For 12 crystals that contain tellurium, the following table gives the Poisson's ratio and band gap. These values come from calculations with r2SCAN, carried out in VASP 6.6.1.

```
crystal	structure	Poisson's ratio	band gap (eV)
Hg2TeS	P3m1	0.3859	0.00
PdTe	rock salt	0.3809	0.00
PdPt3Te5Se3	R3	0.3698	0.00
Hg4TeSe3	Cmmm	0.3687	0.00
PdTe2	Pa-3	0.3525	0.00
HgTe	wurtzite	0.3483	0.00
CdTe	rock salt	0.3179	0.00
CdTe	P6_222	0.3148	0.58
Pb4Te2SeS	Pmmm	0.2545	0.36
Pb4Te3Se	Pm-3m	0.2522	0.39
TaTe4	P4/mcc	0.2434	0.00
SnPb3Te4	Cmmm	0.2353	0.64
```

A general trend links the two properties, in that a larger band gap usually comes with a lower Poisson's ratio. A counterexample is provided by CdTe (P6_222), whose band gap of 0.58 eV is larger than the 0.00 eV of TaTe4, while its Poisson's ratio (0.3148) is nevertheless higher than the 0.2434 of TaTe4.